In this example, 7 crystals that contain niobium are compared. Their minimum direct gap and formation energy were calculated with PBEsol, using GPAW. Unlike the other values, the mean atomic mass is not a calculated result. It is taken from the formula.

| crystal | structure | minimum direct gap (eV) | mean atomic mass (u) | formation energy (eV/atom) |
|---|---|---|---|---|
| Cs2NbCuSe4 | Fddd | 2.03 | 92.27 | −0.972 |
| NbN | I4_1md | 0.63 | 53.46 | −1.334 |
| K4NbBiCl12 | R-3m | 0.71 | 49.09 | −1.577 |
| NbSbO4 | Pnna | 2.67 | 46.44 | −2.199 |
| ScNbPb2O6 | P4/mmm | 1.34 | 64.83 | −2.318 |
| K3TaNb2O9 | P4/mmm | 2.01 | 41.87 | −2.648 |
| K2TaNbO6 | P4/mmm | 1.94 | 44.80 | −2.665 |

Of all crystals in the table, NbSbO4 has the largest minimum direct gap, 2.67 eV, while NbN has the smallest minimum direct gap, 0.63 eV. In this table, mean atomic mass and minimum direct gap are not related in any clear way. If only the 4 crystals that contain oxygen are considered, a mean minimum direct gap of 1.99 eV is obtained, compared with 1.12 eV for the remaining crystals.